Computed minimum direct gaps across crystals that contain aluminium

For 13 crystals that contain aluminium, the table gives minimum direct gaps. The values come from AM05 calculations that I run in Quantum ESPRESSO 7.5. Before these calculations, PBEsol serves to relax the crystal structures. The mean atomic mass is taken from the formula, not from the calculations.

| crystal | structure | mean atomic mass (u) | minimum direct gap (eV) |
|---|---|---|---|
| AlCuTe2 | Pmn2_1 | 86 | 0.3 |
| Zn3AlInO6 | R3m | 39 | 0.3 |
| AlIn3O6 | R3 | 47 | 1.8 |
| Al3InCd2O8 | Cm | 39 | 1.3 |
| Al4Sb3As | P-4m2 | 69 | 0.9 |
| Al2GaInP4 | Pmm2 | 45 | 1.6 |
| Al2GaInN4 | P2/m | 37 | 1.6 |
| AlGa3P4 | R3m | 45 | 1.7 |
| ScZnAlO4 | R3m | 29 | 3.2 |
| AlIn3As2P2 | Cm | 73 | 0.5 |
| Li3AlH6 | R-3 | 5 | 3.7 |
| AlGa5As6 | Cm | 69 | 0.6 |
| AlCuO2 | R-3m | 31 | 2.5 |

As a rule, though not a strict one, a crystal with a larger minimum direct gap has a lower mean atomic mass. AlIn3O6 and Zn3AlInO6 go against this: AlIn3O6 has the larger minimum direct gap (1.8 eV against 0.3 eV), yet its mean atomic mass is higher, 47 u against 39 u. I find the same kind of exception when I compare AlGa3P4 with Al3InCd2O8. With 1.7 eV against 1.3 eV, AlGa3P4 has the larger minimum direct gap, and still its mean atomic mass is higher: 45 u, where Al3InCd2O8 gives 39 u. Of the crystals in the table, 3 contain arsenic. Their mean minimum direct gap is 0.7 eV, against 1.8 eV for the others.